# Crystals of space group Cm that contain nitrogen: band gap and minimum optical phonon frequency

The band gap and minimum optical phonon frequency shown for these 11 crystals of space group Cm that contain nitrogen come from PBEsol calculations run in the unnamed plane-wave code.

```
crystal,band gap (eV),min. optical phonon at Γ (cm⁻¹)
AlIn3N4,0.372,88
Y2ScGaN4,0.688,66
Y2ScInN4,0.896,107
Y2ScAlN4,0.489,138
AlGaInN3,1.251,135
Y2ScBN4,1.697,115
Ga3SbN4,0.295,77
AlGaIn2N4,0.727,92
Ga3BSb3N,0.000,36
SiGe3Sn2N8,1.132,125
Ga3BP3N,0.000,79
```

Where the minimum optical phonon frequency is higher, the band gap is usually larger as well. Y2ScAlN4 has a higher minimum optical phonon frequency than Y2ScInN4 (138 cm⁻¹ against 107 cm⁻¹). Its band gap, at 0.489 eV, is nevertheless smaller than the 0.896 eV of Y2ScInN4. For the 6 crystals that contain gallium, the mean minimum optical phonon frequency comes to 81 cm⁻¹. For the others it comes to 115 cm⁻¹. These calculations say nothing about whether every crystal listed can be made, and some are known only on paper.